# Table of minimum direct gap and mean nearest-neighbour distance: crystals of three elements

The table below lists the minimum direct gap and mean nearest-neighbour distance of 14 crystals of three elements, as calculated with OFR2 in VASP. Note the difference in kind: the mean atomic mass comes from the formula, not from the calculations.

```
crystal,structure,mean atomic mass (u),minimum direct gap (eV),mean nearest-neighbour distance (Å)
KNbO3,P4mm,36.0,2.495,2.0941
AlB2N3,P-4m2,15.1,3.433,1.6690
ZrSeO,P4/nmm,62.1,0.741,2.4213
CsNa2As,Heusler,63.5,1.027,3.2988
MgWN2,P6_3/mmc,59.0,1.771,2.1307
AlAgS2,P3m1,49.7,2.066,2.4013
Mg5Se4S,Immm,46.9,2.145,2.6615
CdSiP2,I-42d,50.6,1.419,2.3283
Cd6SeS5,P3m1,76.1,0.892,2.5385
MgMoN2,P6_3/mmc,37.1,1.684,2.1236
GaAl3As4,R3m,56.3,1.438,2.4490
ZnCN2,R-3m,26.4,3.211,1.4713
CsNa2Bi,Heusler,97.0,0.444,3.5135
HfSiO4,I4_1/amd,45.1,5.868,1.7106
```

Of all the crystals listed, HfSiO4 has the largest minimum direct gap (5.868 eV) and CsNa2Bi the smallest (0.444 eV). Crystals with a higher mean atomic mass mostly have a smaller minimum direct gap. An exception is MgWN2: its mean atomic mass is higher than that of CdSiP2 (59.0 u against 50.6 u), yet its minimum direct gap is larger (1.771 eV against 1.419 eV).